# Volume per atom and density of crystals that contain indium: calculated values

Listed below are the volume per atom and density of 13 crystals that contain indium. All values were calculated at the PBE level, with VASP used throughout.

| crystal | structure | volume per atom (Å³) | density (g/cm³) |
|---|---|---|---|
| InSb2 | R-3m | 30.9 | 6.42 |
| In3As | R-3m | 37.9 | 4.60 |
| InAg2 | C2/m | 20.2 | 9.08 |
| In6Te | P6/mmm | 34.1 | 5.67 |
| In2B | I4/mmm | 19.7 | 6.75 |
| ScIn3SbP | P-6m2 | 25.9 | 5.79 |
| MnIn3 | Im-3m | 26.1 | 6.36 |
| In2Au | antifluorite | 25.0 | 9.44 |
| In6As | P4/nmm | 28.0 | 6.48 |
| InSb | I4mm | 29.1 | 6.75 |
| InRu3 | Pm-3n | 15.7 | 11.08 |
| In3O | Cu3Au type | 22.1 | 6.76 |
| In4Fe | Im-3m | 23.8 | 7.18 |

Where the volume per atom is larger, the density is mostly lower. In2Au goes against this: its volume per atom is larger than that of In2B (25.0 Å³ against 19.7 Å³), yet its density is higher (9.44 g/cm³ against 6.75 g/cm³). A larger volume per atom and a higher density are both found for In2Au relative to In2B. The explanation lies in the heavier atoms: a mean atomic mass of 142.20 u is obtained for In2Au, compared with 80.15 u for In2B. With density given by mean atomic mass over volume per atom, the mass difference determines the order. For InSb relative to ScIn3SbP, too, the tendency is not observed. With 29.1 Å³ against 25.9 Å³, the volume per atom of InSb is larger, whereas its density of 6.75 g/cm³ is higher than the value of 5.79 g/cm³ found for ScIn3SbP. For InSb, the volume per atom is larger than for ScIn3SbP, yet the density is higher. This follows from the heavier atoms of InSb, with a mean atomic mass of 118.29 u against 90.36 u. Since density equals mean atomic mass divided by volume per atom, the larger volume is more than compensated. Volumes calculated with PBE are usually slightly larger than measured ones, so the densities come out slightly too low.